The elastic constant C44, elastic constant C12 and shear modulus of crystals of space group R3m that contain tellurium

For 19 crystals of space group R3m that contain tellurium, the elastic constant C44, elastic constant C12 and shear modulus come from calculations with PET-OMat-S in UPET. The table collects them.

| crystal | C44 (GPa) | C12 (GPa) | shear modulus (GPa) |
|---|---|---|---|
| Y2Ni2SiTe | 58.9 | 50 | 47.1 |
| NiGeTeS | 38.4 | 44 | 29.0 |
| Y2Pd2SiTe | 33.6 | 61 | 34.6 |
| SnPb4TeSe4 | 29.4 | 22 | 20.4 |
| GeTe | 23.7 | 20 | 19.5 |
| ZnAlSbTe | 23.1 | 29 | 25.6 |
| Zn2TeS | 18.7 | 33 | 22.9 |
| Zn3Cd2Te2S3 | 18.6 | 35 | 19.5 |
| ZnTe | 17.1 | 31 | 20.3 |
| Mg5TeSeS3 | 14.7 | 34 | 17.3 |
| Be4CdTeS4 | 14.6 | 54 | 28.9 |
| Mg4Zn3CdTe8 | 12.5 | 26 | 14.5 |
| Mg2BeCd2Te5 | 12.4 | 26 | 13.7 |
| GeSn4Te4S | 12.0 | 22 | 11.7 |
| Hg5TeSeS3 | 12.0 | 33 | 13.6 |
| Mg4ZnCd3Te8 | 11.1 | 26 | 12.8 |
| Mg2TeS | 10.3 | 33 | 13.6 |
| MgMnTe2 | 9.9 | 30 | 11.6 |
| Mn2TeS | 3.5 | 18 | 6.5 |

At the top of the range in shear modulus is Y2Ni2SiTe, with 47.1 GPa. At the bottom is Mn2TeS, with 6.5 GPa. The shear modulus and the elastic constant C44 tend to rise together. A higher shear modulus usually comes with a higher elastic constant C44. Compare Be4CdTeS4 with GeTe. The shear modulus is 28.9 GPa for Be4CdTeS4 and 19.5 GPa for GeTe. The elastic constant C44 is 14.6 GPa for Be4CdTeS4 and 23.7 GPa for GeTe, so it is lower for the crystal with the higher shear modulus. The mean shear modulus is 13.9 GPa for the 6 crystals that contain magnesium, and 23.0 GPa for the others.